# A look at change in volume per atom and distance to the site's neighbours in magnesium-doped crystals

For 14 magnesium-doped crystals, the change in volume per atom and distance to the site's neighbours shown below come from calculations with SevenNet-l3i5+D3(BJ), run in SevenNet 0.13.0.

```
crystal     crystal structure                      defect  change in volume (%)  mean distance to neighbours (Å)
ZnCd2Te3                 P3m1  Mg-doped, cell of 24 atoms                 1.294                            2.794
Cs2AgBiBr6              Fm-3m  Mg-doped, cell of 40 atoms                -2.582                            2.713
WSe2                 P6_3/mmc  Mg-doped, cell of 24 atoms                 1.649                            2.590
AlAs              zinc blende  Mg-doped, cell of 32 atoms                 0.872                            2.563
AlGaInAs3                P3m1  Mg-doped, cell of 24 atoms                -1.036                            2.533
LaLuY2O6                 P3m1  Mg-doped, cell of 40 atoms                -0.326                            2.417
Li2TaNbO6                  R3  Mg-doped, cell of 40 atoms                 1.008                            2.108
Al2GaInN4                  Cm  Mg-doped, cell of 32 atoms                 1.736                            2.066
GaAlN2                    R3m  Mg-doped, cell of 28 atoms                 1.743                            2.064
AlInO3               P6_3/mmc  Mg-doped, cell of 30 atoms                 2.356                            2.053
AlAgO2                   R-3m  Mg-doped, cell of 28 atoms                 1.192                            2.051
ScAlN2                   P3m1  Mg-doped, cell of 36 atoms                -0.113                            2.050
AlBN2                      Cm  Mg-doped, cell of 36 atoms                 0.160                            2.011
LaAlO3                   Cmcm  Mg-doped, cell of 30 atoms                 0.286                            1.939
```

Whatever connection there may be between change in volume per atom and distance to the site's neighbours, it does not show up in these numbers. Looking at change in volume per atom alone, Mg-doped AlInO3 leads with 2.356 %, and Mg-doped Cs2AgBiBr6 trails with -2.582 %.